For 14 point defects in crystals that contain tantalum, the substitution energy, distance to the site's neighbours and change in volume per atom were calculated in UPET 0.3.1 with PET-MAD-S 1.6, and the table collects the results.

| crystal | crystal structure | defect | substitution energy (eV) | mean distance to neighbours (Å) | change in volume (%) |
|---|---|---|---|---|---|
| TaAlRu2 | P4/mmm | Pt-doped, cell of 32 atoms | 0.15 | 2.87 | 0.41 |
| TaSi2 | P6_222 | As-doped, cell of 27 atoms | 0.38 | 2.86 | 0.71 |
| TaGe2 | P6_222 | In-doped, cell of 27 atoms | 0.82 | 2.86 | 1.80 |
| TiTa4Mo5 | P4/mmm | Hf-doped, cell of 40 atoms | 0.16 | 2.82 | 0.67 |
| TaAl5CuW | P4/mmm | Ag-doped, cell of 32 atoms | 0.86 | 2.79 | 1.36 |
| TaAs | I4_1md | V-doped, cell of 36 atoms | 0.24 | 2.56 | −0.59 |
| HfTaC2 | R-3m | Cl-doped, cell of 28 atoms | 1.41 | 2.54 | 3.55 |
| TaCo6Mo | P4/mmm | W-doped, cell of 32 atoms | 0.80 | 2.52 | −0.49 |
| TaNbCN | R3m | P-doped, cell of 28 atoms | 1.80 | 2.44 | 3.19 |
| TaNb2CN2 | P3m1 | Bi-doped, cell of 24 atoms | 6.88 | 2.42 | 3.52 |
| TaAu3Te2S2 | Cmm2 | Nb-doped, −0.8% biaxial strain in the (010) plane, cell of 32 atoms | −0.16 | 2.36 | −0.07 |
| TaNb3N4 | P-6m2 | Hf-doped, cell of 24 atoms | −0.85 | 2.26 | 0.60 |
| TaNbO5 | Pm | Zr-doped, cell of 28 atoms | −0.26 | 2.08 | 1.67 |
| LiTaO3 | R3c | Au-doped, cell of 70 atoms | 12.49 | 2.01 | −0.26 |

At the top of the range in distance to the site's neighbours stood Pt-doped TaAlRu2 with 2.87 Å, and at the bottom Au-doped LiTaO3 with 2.01 Å. The values showed no evident connection between distance to the site's neighbours and change in volume per atom. Averaged over the 4 crystals that contain niobium, the distance to the site's neighbours was 2.30 Å, compared with 2.62 Å for the others. Defect energies were for neutral defects, with atoms exchanged with the pure elements.